For this table we calculated the elastic constant C11, maximum zone-centre phonon frequency without LO shift, Debye temperature and minimum optical phonon frequency of 9 crystals of space group P6_3/mmc, using PBEsol as implemented in GPAW 26.7.0.

| crystal | C11 (GPa) | max. phonon at Γ, no LO shift (cm⁻¹) | elastic Debye temperature (K) | min. optical phonon at Γ (cm⁻¹) |
|---|---|---|---|---|
| Na3Sb | 44 | 200 | 233 | 44.8 |
| CsHgSb | 59 | 125 | 138 | 26.4 |
| Sn | 77 | 188 | 205 | 26.6 |
| BaLiAs | 82 | 345 | 278 | 62.6 |
| Ta2Al3Pt | 332 | 544 | 418 | 80.7 |
| Ta2Al3Ir | 335 | 547 | 418 | 53.5 |
| ScAl3C3 | 379 | 789 | 945 | 72.1 |
| Ti3GaC2 | 382 | 674 | 715 | 77.4 |
| TiAlMo2C2 | 409 | 725 | 658 | 69.9 |

There is a general trend in the table for the Debye temperature to be higher where the maximum zone-centre phonon frequency without LO shift is higher. One exception is TiAlMo2C2. Its maximum zone-centre phonon frequency without LO shift is higher than that of Ti3GaC2 (725 cm⁻¹ against 674 cm⁻¹), yet its Debye temperature is lower (658 K against 715 K). Averaged over the 3 crystals that contain carbon, the maximum zone-centre phonon frequency without LO shift is 729 cm⁻¹. For the remaining crystals it is 325 cm⁻¹.